Below are 7 crystals of space group P-62m. Their effective electron mass, volume per atom and minimum optical phonon frequency come from PBEsol calculations run in the unnamed code.

| crystal | electron mass (mₑ) | volume per atom (Å³) | min. optical phonon at Γ (cm⁻¹) |
|---|---|---|---|
| ThCs2F6 | 1.0 | 18.913 | 38.0 |
| Ca6SeS5 | 0.5 | 23.163 | 123.4 |
| Mg6SeS5 | 0.4 | 17.952 | 133.4 |
| BaLiP | 0.4 | 24.822 | 74.2 |
| K5AgS3 | 0.3 | 31.976 | 30.8 |
| Rb5AgTe3 | 0.2 | 47.322 | 13.1 |
| K5AgTe3 | 0.2 | 42.481 | 22.3 |

No crystal here has a volume per atom above that of Rb5AgTe3, which is 47.322 Å³, and none has one below that of Mg6SeS5, which is 17.952 Å³. On the whole, the minimum optical phonon frequency falls as the volume per atom rises: where the volume per atom is larger, the minimum optical phonon frequency tends to be lower. This does not hold for Ca6SeS5 against ThCs2F6. With 23.163 Å³ its volume per atom is larger than the 18.913 Å³ of ThCs2F6, but its minimum optical phonon frequency is higher: 123.4 cm⁻¹ compared with 38.0 cm⁻¹. Split by whether they contain silver, the crystals give mean volumes per atom of 40.593 Å³ (the 3 that do) and 21.212 Å³ (the rest).